**Calculated surface energy and work function of films with (0001) faces**

We consider 10 films with (0001) faces. For each of them, surface energy and work function were calculated with PBEsol, using GPAW.

\begin{tabular}{lrrrr}
\hline
crystal & crystal structure & film & surface energy (J/m²) & work function (eV) \\
\hline
Na(0001) & hcp & 9.3 Å & 0.2 & 2.971 \\
Mg3Ag(0001) & P6\_3/mmc & 9.7 Å & 0.8 & 4.052 \\
TiW2(0001) & CdI2 type & 8.2 Å & 3.9 & 4.121 \\
VSi2(0001) & P6\_222 & 8.5 Å & 2.3 & 4.197 \\
RbMo3Te3(0001) & P6\_3/m & 11.4 Å & 0.8 & 4.294 \\
TaSiGe(0001) & P3\_212 & 6.6 Å & 2.3 & 4.296 \\
MoSi2(0001) & P6\_222 & 11.0 Å & 2.3 & 4.309 \\
TlMo3Se3(0001) & P6\_3/m & 8.9 Å & 1.1 & 4.425 \\
Zr3CN(0001) & R-3 & 15.8 Å & 3.0 & 4.650 \\
TiCoO3(0001) & R-3 & 4.6 Å & 0.8 & 5.360 \\
\hline
\end{tabular}

Now we compare the work function with the surface energy. In this table, no clear relation between them can be seen.